**Summary of volume per atom and density for crystals of space group I4/mmm**

Listed below are 15 crystals of space group I4/mmm together with their volume per atom and density. These values were obtained from vdW-DF-cx calculations in SIESTA.

| crystal | volume per atom (Å³) | density (g/cm³) |
|---|---|---|
| Ti2NbN3 | 9.9 | 6.5 |
| Zr2HfO6 | 10.9 | 7.7 |
| TiF4 | 12.5 | 3.3 |
| La2NiO4 | 13.1 | 7.3 |
| La2PdO4 | 14.5 | 7.3 |
| YNi2Si2 | 14.7 | 5.9 |
| La2PtO4 | 14.9 | 8.5 |
| K2NiF4 | 15.3 | 3.3 |
| YNi2Ge2 | 15.8 | 7.4 |
| NbAl3 | 15.9 | 4.5 |
| K2PdF4 | 17.2 | 3.6 |
| Li4AgCl5 | 17.9 | 2.9 |
| Ca3SeO2 | 18.3 | 3.5 |
| Bi2SeO2 | 19.0 | 9.3 |
| Mg2HgSn2S5 | 21.4 | 5.0 |

At 21.4 Å³, the volume per atom of Mg2HgSn2S5 is the largest in this set. That of Ti2NbN3, at 9.9 Å³, is the smallest. The values of density do not follow those of volume per atom in any recognizable pattern here. Dividing the mean atomic mass by the volume per atom gives the density. When these are in u and Å³ respectively, multiplication by 1.6605 gives g/cm³. A close match in volume per atom does not imply a close match in density. The volume per atom of YNi2Ge2 is 15.8 Å³ and that of NbAl3 is 15.9 Å³, while the corresponding densities are 7.4 g/cm³ and 4.5 g/cm³.